For 9 crystals that contain zirconium we calculated the mean nearest-neighbour distance, density and density of states near the Fermi level with TPSS, using VASP, and collected the results in the table below. No calculation went into the mean atomic mass. It is derived from the formula of each crystal.

```
crystal       structure  mean nearest-neighbour distance (Å)  density (g/cm³)  DOS within 0.2 eV of the Fermi level (states/eV per atom)  mean atomic mass (u)
ZrTi2NiSi4           Pm                                 2.42              4.9                                                      0.582                  44.7
ZrTiN2            P-6m2                                 2.20              6.4                                                      0.289                  41.8
ZrVCN               R3m                                 2.16              6.5                                                      0.454                  42.0
ZrV2        cubic Laves                                 2.73              6.6                                                      1.945                  64.4
ZrVN2             P-6m2                                 2.15              6.8                                                      0.502                  42.5
ZrN           rock salt                                 2.30              7.2                                                      0.333                  52.6
CeZr               R-3m                                 3.24              7.8                                                      2.335                 115.7
ZrHfTi2N4        P4/mmm                                 2.20              8.1                                                      0.411                  52.7
ZrHf2CN             R3m                                 2.24             10.7                                                      0.722                  94.8
```

CeZr has the highest density of states near the Fermi level in the table, at 2.335 states/eV per atom. The lowest density of states near the Fermi level belongs to ZrTiN2, at 0.289 states/eV per atom. As a rule, the density of states near the Fermi level is higher where the mean atomic mass is higher. This is a tendency, not a strict law. Compare ZrN with ZrVCN. Although ZrN has the higher mean atomic mass (52.6 u, against 42.0 u), its density of states near the Fermi level of 0.333 states/eV per atom is lower than the 0.454 states/eV per atom of ZrVCN.